# Densities of states near the Fermi level in crystals that contain gold

FLEUR calculations with WC provided the densities of states near the Fermi level of the 13 crystals that contain gold in the table. The crystal structures were relaxed beforehand with PBEsol, a different method from the one used for these values. Values of the mean atomic mass were not calculated but follow from the composition stated in the formula.

| crystal | structure | mean atomic mass (u) | DOS within 0.2 eV of the Fermi level (states/eV per atom) |
|---|---|---|---|
| AuPb2 | I4/mcm | 203.8 | 0.391 |
| Au3Pt | Cu3Au type | 196.5 | 0.470 |
| AgAu4Sb | P-6m2 | 169.6 | 0.308 |
| In2Au3Sn | C2/m | 156.5 | 0.295 |
| ZnAu2 | cubic Laves | 153.1 | 0.347 |
| Cu3Au5 | I4/mmm | 146.9 | 0.287 |
| AuPdSn | I4/mmm | 140.7 | 0.451 |
| GaAu | Pnma | 133.3 | 0.228 |
| In4Au | C2/m | 131.2 | 0.415 |
| Cu2AgAuSn2 | I4mm | 111.6 | 0.316 |
| Li2AuBi | F-43m | 105.0 | 0.124 |
| InAuO2 | R-3m | 85.9 | 0.179 |
| Ti3Au | Cu3Au type | 85.1 | 1.573 |

The values show no systematic dependence of the mean atomic mass on the density of states near the Fermi level. The density of states near the Fermi level is highest for Ti3Au, at 1.573 states/eV per atom, and lowest for Li2AuBi, at 0.124 states/eV per atom.